**Calculated band gaps for crystals that contain chlorine**

For 9 crystals that contain chlorine, the band gaps were calculated with LDA in Quantum ESPRESSO 7.5 and collected in the table below. Before these calculations, all structures had been relaxed using PBEsol. The mean atomic mass was not a calculated result. It followed directly from the chemical formula.

| crystal | structure | band gap (eV) | mean atomic mass (u) |
|---|---|---|---|
| BaPbC2S2N2Cl2 | Pm | 2.682 | 53 |
| Li4H8IBr2ClO4 | Pm | 3.948 | 21 |
| CsCdCl3 | cubic perovskite | 1.454 | 70 |
| Cu4BN2Cl | P4/mmm | 0.000 | 41 |
| Cs2TeBr3Cl3 | R3m | 2.173 | 82 |
| CsHClF | Ima2 | 4.896 | 47 |
| Cs2LiYCl6 | Fm-3m | 4.745 | 57 |
| Rb2TeBr3Cl3 | R3m | 2.076 | 72 |
| K4TaInCl12 | R-3m | 1.654 | 49 |

No crystal in the table exceeded CsHClF in band gap, which came to 4.896 eV, and none fell below Cu4BN2Cl, at 0.000 eV. Sorting the crystals by band gap left their values of mean atomic mass without any clear pattern.